Computed values for point defects in crystals that contain carbon: maximum atomic spin moment and gap between filled and empty levels

The table below gives the maximum atomic spin moment and gap between filled and empty levels of 8 point defects in crystals that contain carbon, calculated with PBEsol in CP2K.

```
crystal  crystal structure                              defect  max. spin moment of an atom (μB)  gap between filled and empty levels (eV)
Y3TlC                Pm-3m  Y-on-Tl antisite, cell of 40 atoms                               1.4                                     0.000
AgBC4N4              P-43m          Al-doped, cell of 40 atoms                               0.9                                     0.986
HfSiC2                 R3m        Hf vacancy, cell of 27 atoms                               0.7                                     0.000
AgCSN                 C2/c          Bi-doped, cell of 32 atoms                               0.5                                     0.168
BaCSNCl             P2_1/m   C-on-N antisite, cell of 30 atoms                               0.4                                     0.317
GeC3O8                  C2          Sb-doped, cell of 24 atoms                               0.4                                     0.364
CdCO3                 R-3c                             16.7% B                               0.2                                     0.000
ZnCO3                 R-3c        Zn vacancy, cell of 39 atoms                               0.1                                     0.000
```

Averaged over the 3 crystals that contain nitrogen, the gap between filled and empty levels is 0.490 eV. For the others the mean is 0.073 eV. There is no evident connection here between gap between filled and empty levels and maximum atomic spin moment.